# Formation energy and volume per atom across crystals of space group Imma

We ran PET-MAD-S 1.6 calculations in UPET 0.3.1 on 18 crystals of space group Imma, and what you see in the table are the resulting formation energy and volume per atom. You get the mean atomic mass straight from the formula, so it isn't a calculated result. It is worth keeping in mind that some of these crystals exist only on paper. The calculations say nothing about whether each one can actually be made.

| crystal | formation energy (eV/atom) | volume per atom (Å³) | mean atomic mass (u) |
|---|---|---|---|
| Si2GeN4 | -0.74 | 8.76 | 26 |
| Sc2AlInN4 | -1.36 | 10.92 | 36 |
| Zr2CN | -1.58 | 12.60 | 52 |
| Zr2HfN4 | -1.89 | 13.37 | 60 |
| SrCaF4 | -4.26 | 14.85 | 34 |
| PdPt | -0.06 | 15.13 | 151 |
| Zr3TiN2 | -1.40 | 15.18 | 58 |
| PtMoS4 | -0.51 | 19.53 | 70 |
| BaCaCl2F2 | -3.56 | 20.87 | 48 |
| ZrPtS4 | -1.05 | 21.80 | 69 |
| PdPbS2 | -0.51 | 22.54 | 94 |
| ZrTiSe4 | -1.41 | 24.43 | 76 |
| TiSnSe4 | -0.83 | 24.91 | 80 |
| ZrSnSe4 | -0.96 | 27.03 | 88 |
| HfSnTe2S2 | -0.79 | 27.56 | 103 |
| SrSnSe2 | -1.38 | 29.24 | 91 |
| Pb2TeS | -0.38 | 31.12 | 144 |
| Pb2TeSe | -0.58 | 32.45 | 155 |

Now compare formation energy with mean atomic mass: crystals with a higher formation energy mostly have a higher mean atomic mass too. Not every crystal fits, though. Si2GeN4 has a formation energy of -0.74 eV/atom against -1.41 eV/atom for ZrTiSe4, but its mean atomic mass, at 26 u, is lower than the 76 u of ZrTiSe4. There is another exception in Sc2AlInN4 and Zr2HfN4. Of the two, Sc2AlInN4 has the higher formation energy, -1.36 eV/atom against -1.89 eV/atom, yet its mean atomic mass is lower than that of Zr2HfN4: 36 u compared with 60 u.